Calculated surface energy and mean nearest-neighbour distance of films with (110) faces

The table lists surface energy and mean nearest-neighbour distance for 12 films with (110) faces, calculated with PET-OMAD-S in UPET.

```
crystal,crystal structure,film,surface energy (J/m²),mean nearest-neighbour distance (Å)
CsI(110),rock salt,13.5 Å,0.13,3.73
CsCl(110),CsCl type,8.4 Å,0.16,3.48
PbSe(110),rock salt,8.6 Å,0.33,2.86
YPbPS(110),P4/mmm,5.7 Å,0.46,2.72
CuAu(110),P4/mmm,6.2 Å,1.44,2.64
TiAlRu2(110),Heusler,6.4 Å,2.63,2.55
TiPtGe(110),half-Heusler,10.6 Å,2.01,2.51
AlP(110),zinc blende,9.7 Å,1.02,2.34
Ga2InP3(110),Cmc2_1,3.9 Å,0.62,2.32
TaVC2(110),P4/mmm,10.9 Å,1.42,2.08
ScAlN2(110),P4/mmm,10.7 Å,1.15,2.08
WB(110),I4_1/amd,5.5 Å,2.77,2.07
```

The mean nearest-neighbour distance is largest for CsI(110), at 3.73 Å, and smallest for WB(110), at 2.07 Å. A larger mean nearest-neighbour distance tends to go with a lower surface energy.

CuAu(110) and Ga2InP3(110) break the pattern. The mean nearest-neighbour distance of CuAu(110) is larger (2.64 Å against 2.32 Å), but its surface energy is higher (1.44 J/m² against 0.62 J/m²). Another exception: TiAlRu2(110) has a larger mean nearest-neighbour distance than ScAlN2(110) (2.55 Å against 2.08 Å) and still a higher surface energy (2.63 J/m² against 1.15 J/m²).